This table gives computed net spin moment per atom and mean nearest-neighbour distance for 12 crystals of space group P3m1. The calculations used PBEsol as implemented in VASP. Unlike the other columns, the mean atomic mass comes from the formula.

| crystal | net moment per atom (μB) | mean nearest-neighbour distance (Å) | mean atomic mass (u) |
|---|---|---|---|
| GaCuO2 | 0.03 | 1.899 | 41.32 |
| Zn5CuO6 | 0.03 | 1.962 | 40.54 |
| Fe2NCl | 1.08 | 1.964 | 40.29 |
| ZrCrCN | 0.41 | 2.138 | 42.31 |
| ZrNb4CrN6 | 0.16 | 2.159 | 49.91 |
| CoNi2Ir3Si3 | 0.13 | 2.317 | 93.03 |
| V2Ni6Si3Ge | 0.10 | 2.376 | 50.91 |
| Co3Ni4Sn4 | 0.03 | 2.477 | 80.58 |
| CoNiCu3Pt | 0.36 | 2.485 | 83.89 |
| AlCoAg | 0.30 | 2.504 | 64.59 |
| NiIr | 0.07 | 2.506 | 125.46 |
| NiAgIr2 | 0.19 | 2.590 | 137.75 |

In most cases, the crystals with a higher mean atomic mass also have a larger mean nearest-neighbour distance. Compare CoNi2Ir3Si3 with AlCoAg. The mean atomic mass is higher for CoNi2Ir3Si3 (93.03 u against 64.59 u). The mean nearest-neighbour distance is smaller for CoNi2Ir3Si3 (2.317 Å against 2.504 Å). NiAgIr2 has the largest mean nearest-neighbour distance in the table, at 2.590 Å. GaCuO2 has the smallest, at 1.899 Å.